## Crystals that contain bismuth: net spin moment per atom and band gap

For 9 crystals that contain bismuth, the net spin moment per atom and band gap were calculated with LDA using CP2K. The results are collected in the following table. The underlying structures are those obtained from an earlier relaxation with r2SCAN. Unlike the other columns, the mean atomic mass is derived from the formula alone and not from the calculations.

| crystal | structure | net moment per atom (μB) | mean atomic mass (u) | band gap (eV) |
|---|---|---|---|---|
| Cr3NiBi4 | P-3m1 | 1.3 | 131.33 | 0.00 |
| LaFe2BiO6 | R-3 | 1.0 | 55.56 | 0.38 |
| LaFe2BiO6 | R3 | 0.8 | 55.56 | 0.00 |
| TiFePbBiO6 | Imm2 | 0.5 | 61.59 | 0.66 |
| LaFeBi2O6 | R3 | 0.5 | 70.87 | 1.15 |
| Sc2TiBiO6 | R3 | 0.1 | 44.28 | 0.00 |
| RbV2BiO6 | I-42m | 0.1 | 49.23 | 0.00 |
| LaMnBiO | P4/nmm | 0.0 | 104.71 | 0.37 |
| BiFeO3 | R3c | 0.0 | 62.56 | 0.99 |

For the crystals considered here, the band gap and the net spin moment per atom vary largely independently of each other. Band gaps from LDA generally fall short of measured band gaps.